The table lists the maximum gap near the Fermi level and defect formation energy of 13 point defects in crystals that contain oxygen, calculated with PBE+D3(BJ) in VASP 6.6.1.

```
crystal    crystal structure                                                                        defect  max. gap near the Fermi level (eV)  defect formation energy (eV)
NiO2                   P-3m1                                                   O vacancy, cell of 26 atoms                                 0.5                          0.54
Bi2SO5                  Aem2                                              O interstitial, cell of 33 atoms                                 2.0                          0.87
Hg2GeO4                 Fddd                                              O interstitial, cell of 29 atoms                                 0.9                          1.64
LiInO2                P4/nmm  In-on-Li antisite, +1.5% biaxial strain in the (001) plane, cell of 32 atoms                                 1.1                          3.08
Ge2CO2                 I-4m2   Ge-on-C antisite, −0.5% biaxial strain in the (001) plane, cell of 25 atoms                                 0.3                          3.16
HgO                   P3_121                                             Hg interstitial, cell of 25 atoms                                 0.2                          3.19
SbPO4                 P2_1/m                                     O vacancy (site 3 of 3), cell of 23 atoms                                 3.1                          3.99
MgSn5O6                   Cm                                     O vacancy (site 2 of 3), cell of 35 atoms                                 0.2                          4.32
MgPbO2                  P4mm                                                   O vacancy, cell of 31 atoms                                 0.9                          4.42
SbOF                    Pnma                                                   F vacancy, cell of 23 atoms                                 1.3                          4.43
ZnAl2SiO6              P-3m1                                                  Zn vacancy, cell of 39 atoms                                 0.5                          5.45
MgSnO2                P2_1/m                                    Mg vacancy (4-fold site), cell of 31 atoms                                 2.2                          5.98
WMoO4                  P-6m2                                                  Mo vacancy, cell of 23 atoms                                 0.4                          6.04
```

The Mg vacancy in MgSnO2 and the Mo vacancy in WMoO4 nearly match in defect formation energy (5.98 eV and 6.04 eV), whereas their maximum gaps near the Fermi level stand clearly apart at 2.2 eV and 0.4 eV. Across these crystals, the maximum gap near the Fermi level varies without a clear dependence on the defect formation energy.

The energies refer to neutral defects and to atoms taken from or returned to the pure elements.